## Band gaps of crystals that contain gallium from calculation

The band gaps in this table belong to 12 crystals that contain gallium and result from calculations with PBE+D3 in GPAW 26.7.0. The structures come from an earlier relaxation with PBE, not with the method used here. Note the difference in origin: the calculations give the other values, while the formula gives the mean atomic mass.

| crystal | structure | mean atomic mass (u) | band gap (eV) |
|---|---|---|---|
| GaIn2Sb3 | I-4m2 | 110.8 | 0.00 |
| AlGa2InSb4 | Pm | 96.0 | 0.00 |
| Ga3InP4 | P-43m | 56.0 | 1.09 |
| GaInAsP | I2_12_12_1 | 72.6 | 0.22 |
| GaInSbAs3 | P3m1 | 88.5 | 0.00 |
| Al2GaBSb4 | Pm | 77.7 | 0.00 |
| AlGaIn2Sb4 | Fmm2 | 101.7 | 0.00 |
| AlGa3In2As6 | C2 | 76.3 | 0.15 |
| Ga6SbAs4P | R3 | 72.6 | 0.20 |
| AlGa2N3 | Cmc2_1 | 34.7 | 2.58 |
| AlGa3In2P6 | C2 | 54.3 | 1.36 |
| Al3Ga2InSb6 | C2 | 88.8 | 0.38 |

In general, a larger band gap goes with a lower mean atomic mass in this table. Al3Ga2InSb6 does not fit this tendency: its band gap is larger than that of AlGa3In2As6 (0.38 eV against 0.15 eV), yet its mean atomic mass is higher, 88.8 u against 76.3 u. If you average the band gap over the 7 crystals that contain antimony, you get 0.08 eV. For the remaining crystals you get 1.08 eV.